**Maximum atomic spin moment, maximum gap near the Fermi level and defect formation energy across point defects in crystals that contain scandium**

Below are maximum atomic spin moment, maximum gap near the Fermi level and defect formation energy of 7 point defects in crystals that contain scandium. All values come from PBEsol calculations in VASP 6.6.1.

| crystal | crystal structure | defect | max. spin moment of an atom (μB) | max. gap near the Fermi level (eV) | defect formation energy (eV) |
|---|---|---|---|---|---|
| YScO3 | P2_1/m | Y vacancy, cell of 29 atoms | 0.325 | 2.91 | 12.18 |
| ScAlGa2O6 | R3 | Al vacancy, cell of 39 atoms | 0.380 | 3.63 | 12.12 |
| ScAlO3 | R32 | Al vacancy, cell of 39 atoms | 0.255 | 4.29 | 11.91 |
| Sc2AlIn2N5 | Imm2 | Sc vacancy (site 2 of 2), cell of 29 atoms | 0.100 | 1.47 | 9.02 |
| Sc2GaInN4 | R-3m | Sc vacancy, cell of 31 atoms | 0.125 | 1.78 | 8.92 |
| ScInN2 | R-3m | Sc vacancy, −2% biaxial strain in the (0001) plane, cell of 27 atoms | 0.070 | 2.04 | 8.91 |
| ScAlCu2O4 | P2/m | O interstitial, cell of 33 atoms | 0.386 | 1.24 | -0.33 |

Crystals with a higher defect formation energy mostly have a larger maximum gap near the Fermi level. The Y vacancy in YScO3 departs from this. Its defect formation energy is higher than that of the Al vacancy in ScAlO3 (12.18 eV against 11.91 eV), yet its maximum gap near the Fermi level is smaller (2.91 eV against 4.29 eV).

The Sc vacancy in Sc2AlIn2N5 is a further exception: its defect formation energy is higher than that of the Sc vacancy in ScInN2 (9.02 eV against 8.91 eV), yet its maximum gap near the Fermi level is smaller (1.47 eV against 2.04 eV). The maximum gap near the Fermi level is largest for the Al vacancy in ScAlO3, at 4.29 eV, and smallest for the O interstitial in ScAlCu2O4, at 1.24 eV. Only neutral defects are considered. Atoms are exchanged with the pure elements.